# Survey of films with (11-20) faces that contain nitrogen: ionisation energy and minimum direct gap

Below are 15 films with (11-20) faces that contain nitrogen with their ionisation energy and minimum direct gap. Every value comes from a PBE calculation in Quantum ESPRESSO.

| crystal | crystal structure | film | ionisation energy (eV) | minimum direct gap (eV) |
|---|---|---|---|---|
| Al5Ga3In2N10(11-20) | – | 8 Å, In at the surface | 5.17 | 1.33 |
| AlN(11-20) | wurtzite | 7.8 Å | 5.64 | 2.69 |
| Al2Ga2PN3(11-20) | P3m1 | 6.6 Å | 5.03 | 1.25 |
| Ga2PN(11-20) | – | 8 Å, N at the surface | 5.09 | 0.85 |
| AlGaIn2N4(11-20) | P3m1 | 5.1 Å | 5.20 | 0.59 |
| ScAlN2(11-20) | R-3m | 4.6 Å | 3.64 | 0.31 |
| ScAl2InN4(11-20) | R-3m | 6.2 Å | 4.53 | 0.20 |
| GaInAsN(11-20) | R3m | 7.6 Å | 5.03 | 0.61 |
| GaInN2(11-20) | – | 7 Å, Ga at the surface | 5.66 | 0.81 |
| CaCN2(11-20) | R-3m | 7.4 Å | 4.67 | 3.18 |
| Al2In2P3N(11-20) | – | 8 Å, N at the surface | 5.12 | 0.97 |
| YAlN2(11-20) | R3m | 5.1 Å | 3.55 | 1.06 |
| TiHgN2(11-20) | P3m1 | 5.1 Å | 4.63 | 1.47 |
| Ga2In2SbAsN2(11-20) | – | 8 Å, Sb at the surface | 4.84 | 0.43 |
| Hf2SN2(11-20) | P6_3/mmc | 3.6 Å | 5.64 | 1.38 |

The ionisation energy does not follow the minimum direct gap in any clear way within this set.